# Crystals that contain germanium with their computed volume per atom and elastic constant C12

We calculated the volume per atom and elastic constant C12 for 13 crystals that contain germanium using SevenNet-0 in SevenNet, and the results are gathered in the table. The mean atomic mass in the table is taken from the formula, not from the calculations.

| crystal | mean atomic mass (u) | volume per atom (Å³) | C12 (GPa) |
|---|---|---|---|
| Li2CdGe (Heusler) | 49.7 | 16.8 | 45.8 |
| Si5Ge6C (P3m1) | 49.0 | 20.3 | 49.0 |
| Hf3Co3SiGe2 (P-6) | 98.4 | 15.0 | 126.5 |
| Sc2AgGeN4 (P-6m2) | 40.8 | 13.4 | 162.4 |
| BaSrGe2O6 (P4/mmm) | 46.6 | 12.1 | 104.4 |
| PtGe (zinc blende) | 133.9 | 22.2 | 89.3 |
| GeSn2 (fluorite) | 103.3 | 28.2 | 37.4 |
| CoPdGe (P4/nmm) | 79.3 | 13.7 | 144.6 |
| Co2NiGe6 (P-3m1) | 68.0 | 15.4 | 101.4 |
| NiPdGe (P-62m) | 79.2 | 13.8 | 171.8 |
| SrCaGe2O6 (P4/mmm) | 36.9 | 11.2 | 108.7 |
| TaGe (zinc blende) | 126.8 | 24.4 | 91.5 |
| Si3GeSn2C4 (P3m1) | 44.2 | 14.5 | 80.1 |

- Of all entries, NiPdGe has the highest elastic constant C12 (171.8 GPa) and GeSn2 has the lowest elastic constant C12 (37.4 GPa).
- The volume per atom mostly runs against the elastic constant C12. Crystals whose elastic constant C12 is higher generally show a smaller volume per atom.
- The trend does not hold for NiPdGe compared with SrCaGe2O6. Although NiPdGe has the higher elastic constant C12, 171.8 GPa against 108.7 GPa, its volume per atom of 13.8 Å³ is larger than the 11.2 Å³ of SrCaGe2O6.
- TaGe is another exception. Its elastic constant C12 is higher than that of Li2CdGe (91.5 GPa against 45.8 GPa), yet its volume per atom, at 24.4 Å³, is larger than the 16.8 Å³ of Li2CdGe.